For 10 crystals that contain oxygen, the maximum atomic spin moment, volume per atom and band gap on the k-point mesh were calculated with PBE+U. The calculations were run in VASP, and the results are collected in the table. Zero stands for any gap under 0.1 eV.

```
crystal            max. spin moment of an atom (μB)  volume per atom (Å³)  gap on the k-point mesh (eV)
VAlW2O8 (P2/c)                                 1.88                 10.92                           1.9
HfVCuO4 (Imma)                                 1.89                 12.34                           0.7
Ba4CrW2O12 (R-3m)                              2.16                 14.11                           0.5
Sr5TaCo2O10 (P1)                               2.54                 15.32                           0.3
Na2CoSi2O6 (Fdd2)                              2.69                 13.42                           3.1
MgCoBO4 (Ccc2)                                 2.92                 11.65                           1.3
RbTaMn3O9 (P-6c2)                              3.15                 17.28                           0.4
Ba4VFeO8 (Cmmm)                                4.26                 15.48                           1.5
Mn3SnP4O16 (Pm)                                4.60                 12.67                           0.3
Ta2Mn4O9 (P-3c1)                               4.61                 12.14                           3.0
```

Between maximum atomic spin moment and volume per atom, no clear connection can be made out for these crystals. Among the listed crystals, the maximum atomic spin moment is largest for Ta2Mn4O9, at 4.61 μB, and smallest for VAlW2O8, at 1.88 μB.